# Work function and surface energy: values for films with (010) faces that contain carbon

The following entries cover 15 films with (010) faces that contain carbon. Their work function and surface energy are calculated values, obtained with PBEsol in VASP.

| crystal | crystal structure | film | work function (eV) | surface energy (J/m²) |
|---|---|---|---|---|
| LiB2C4(010) | Amm2 | 11.8 Å | 5.942 | 3.672 |
| TaNbC2(010) | R-3m | 9.4 Å | 3.998 | 3.457 |
| ZrHf2WC4(010) | C2/m | 6.4 Å | 3.698 | 3.335 |
| Ta3CN2(010) | Cm | 5.9 Å | 4.418 | 3.248 |
| Zr4CN3(010) | C2/m | 4.9 Å | 3.114 | 3.177 |
| TaWC2(010) | C2/m | 4.7 Å | 4.654 | 3.175 |
| ZrHfMo2C4(010) | C2/m | 7.9 Å | 3.729 | 3.121 |
| HfTiC(010) | Cmmm | 15.3 Å | 3.531 | 2.686 |
| Zr4CN(010) | Cmmm | 3.8 Å | 3.488 | 2.106 |
| Hf2CN(010) | Pmmn | 4.5 Å | 2.515 | 2.011 |
| ZrHfC2(010) | Pmmn | 9.3 Å | 4.022 | 1.911 |
| TaNb2C3(010) | Immm | 6.7 Å | 3.554 | 1.742 |
| Ta2VC3(010) | Immm | 6.5 Å | 3.732 | 1.686 |
| Si7C(010) | Cm | 7.3 Å | 4.908 | 1.281 |
| Si3Ge3SnC(010) | Cm | 11.4 Å | 4.345 | 1.111 |

The surface energy is highest for LiB2C4(010) and lowest for Si3Ge3SnC(010), the two values being 3.672 J/m² and 1.111 J/m². The values give no sign of a systematic link between the work function and the surface energy.